Comparison of crystals that contain magnesium by calculated bulk modulus and maximum zone-centre phonon frequency without LO shift

Listed below are the bulk modulus and maximum zone-centre phonon frequency without LO shift of 17 crystals that contain magnesium, as calculated with PET-OMat-S+D3(BJ) in UPET 0.3.1. The column of mean atomic masses is given by the formula of each crystal rather than by the calculations.

| crystal | structure | bulk modulus (GPa) | mean atomic mass (u) | max. phonon at Γ, no LO shift (cm⁻¹) |
|---|---|---|---|---|
| MgSiN2 | R3m | 158 | 20.10 | 1040 |
| Mg2PI | R3m | 28 | 51.62 | 417 |
| Mg2BrCl3 | P3m1 | 26 | 39.14 | 380 |
| NaLaMg4P4 | P2/m | 58 | 38.30 | 350 |
| Mg4TeSe2S | Pm | 47 | 51.85 | 348 |
| Mg2ZnCl6 | C2/m | 26 | 36.30 | 345 |
| Mg4Te2SeS | Pm | 43 | 57.93 | 342 |
| Mg2AsBr | R3m | 29 | 50.86 | 340 |
| Mg4Te3S | Cm | 40 | 64.01 | 316 |
| NaLaMg4As4 | P2/m | 52 | 55.88 | 307 |
| MgZnSe2 | R3m | 55 | 61.91 | 300 |
| MgZnSe2 | P3m1 | 55 | 61.91 | 297 |
| MgCd2Te2Se | P3m1 | 42 | 97.22 | 296 |
| Mg2SnBr6 | C2/m | 17 | 71.86 | 286 |
| MgZnCd3Te5 | R3m | 40 | 106.49 | 273 |
| RbMgSb | P4/nmm | 24 | 77.18 | 261 |
| MgMnTe2 | Pmn2_1 | 40 | 83.61 | 260 |

In most cases, the maximum zone-centre phonon frequency without LO shift is lower where the mean atomic mass is higher. Counter to the trend, Mg2PI shows a maximum zone-centre phonon frequency without LO shift of 417 cm⁻¹, which is higher than the 345 cm⁻¹ found for Mg2ZnCl6, even though Mg2PI has the higher mean atomic mass (51.62 u against 36.30 u).

It should be kept in mind that such calculations do not establish whether each of these crystals can be synthesized. Some are known only as computed structures.